We calculate the effective electron masses of 16 crystals of space group P3m1 with GLLB-SC in GPAW and collect the values in the table below. A relaxation with PBEsol provides the crystal structures used here. Unlike the other columns, the mean atomic mass follows directly from the formula.

```
crystal       mean atomic mass (u)  electron mass (mₑ)
BeCdNCl                       42.7                0.27
Pb3TeSeS                     143.4                0.16
Sr3GeTe                       92.6                0.35
Cd6SeS5                       76.1                0.16
ScAlN2                        25.0                0.33
SiC                           20.0                0.49
Zn2Pb2Te2SeS                 113.9                0.36
ScInN2                        46.9                0.23
MgZnSe2                       61.9                0.17
ScGaN2                        35.7                0.24
ScAl2N3                       23.5                1.11
TiSi2C3                       23.3                0.74
GePb2Te2S                    129.0                0.16
GaAlN2                        31.2                0.27
ZnHgPbS3                      94.9                0.23
Mg3SbP                        45.1                0.33
```

The effective electron mass decreases steadily along ScAlN2 0.33 mₑ, ScGaN2 0.24 mₑ, ScInN2 0.23 mₑ, where only one element moves down its group. A higher mean atomic mass tends to go with a smaller effective electron mass. Zn2Pb2Te2SeS and ScGaN2 go against this tendency: Zn2Pb2Te2SeS has the higher mean atomic mass (113.9 u against 35.7 u), yet its effective electron mass is larger (0.36 mₑ against 0.24 mₑ). We split the table: the 3 crystals that contain aluminium average 0.57 mₑ in effective electron mass, the others 0.30 mₑ.